I ran LDA calculations in CP2K 2026.2 for 12 crystals that contain zinc. The table gives their band gaps. The geometries come from an earlier relaxation with r2SCAN. That is not the method behind the values here. Mean atomic mass needs no calculation here. The formula alone gives it.

```
crystal     structure  mean atomic mass (u)  band gap (eV)
ZnHg4Te5          R3m                 150.6            0.0
TiZn        CsCl type                  56.6            0.0
Zn3P2           Pn-3m                  51.6            0.0
Zr6ZnSb2        P-62m                  95.1            0.0
Zn3P2        P4_2/nmc                  51.6            0.2
Mg3Zn3TeS5       P3m1                  46.4            0.3
MgZn2CdO4        Amm2                  41.4            0.6
ZnP4         P4_12_12                  37.9            0.8
MgZn2O3          P3m1                  33.8            1.1
Zn2AlIn3O8       R-3m                  45.0            1.6
ScZn4AlO7    P6_3/mmc                  34.3            1.8
ZnS          wurtzite                  48.7            1.9
```

Mean atomic mass and band gap mostly move in opposite directions. Where the mean atomic mass is higher, the band gap is usually smaller. Against this, ZnS has a higher mean atomic mass than ZnP4 (48.7 u against 37.9 u). Its band gap, 1.9 eV, is larger than that of ZnP4, 0.8 eV. 4 crystals in the table contain oxygen. Their mean band gap is 1.3 eV, against 0.4 eV for the others.